### Maximum atomic spin moment and gap between filled and empty levels for a set of point defects in crystals that contain oxygen

The table lists the maximum atomic spin moment and gap between filled and empty levels of 10 point defects in crystals that contain oxygen, as calculated with PBEsol+U in VASP. Relaxation of the crystal structures had been carried out with r2SCAN before these calculations.

```
crystal          crystal structure                                             defect  max. spin moment of an atom (μB)  gap between filled and empty levels (eV)
MgAl2O4                       Cmcm                         Fe-doped, cell of 42 atoms                               3.7                                      3.32
PbTiO3                        P4mm                          V-doped, cell of 40 atoms                               1.0                                      2.04
MgNiO3                         R-3                   H interstitial, cell of 41 atoms                               1.1                                      1.21
GeNi2O4                     spinel                         Pb-doped, cell of 28 atoms                               1.8                                      0.88
ScVO4                       I4_1/a                         Cd-doped, cell of 24 atoms                               0.6                                      0.76
GeO2                          Pbcn                          B-doped, cell of 24 atoms                               0.4                                      0.23
Li4Nb3Mn3Te2O16                 Cm  Mn-on-Li antisite (site 4 of 4), cell of 28 atoms                               4.6                                      0.11
SrTiO3            cubic perovskite                         In-doped, cell of 40 atoms                               0.4                                      0.02
TaInO4                        P2/c                         Zn-doped, cell of 24 atoms                               0.1                                      0.00
CaWO4                       I4_1/a                          V-doped, cell of 24 atoms                               0.2                                      0.00
```

A general tendency is observed for the gap between filled and empty levels and the maximum atomic spin moment to rise together. One departure is seen for V-doped PbTiO3, whose gap between filled and empty levels of 2.04 eV is larger than the 0.11 eV of the Mn-on-Li antisite in Li4Nb3Mn3Te2O16, while its maximum atomic spin moment of 1.0 μB is smaller than the 4.6 μB of the Mn-on-Li antisite in Li4Nb3Mn3Te2O16.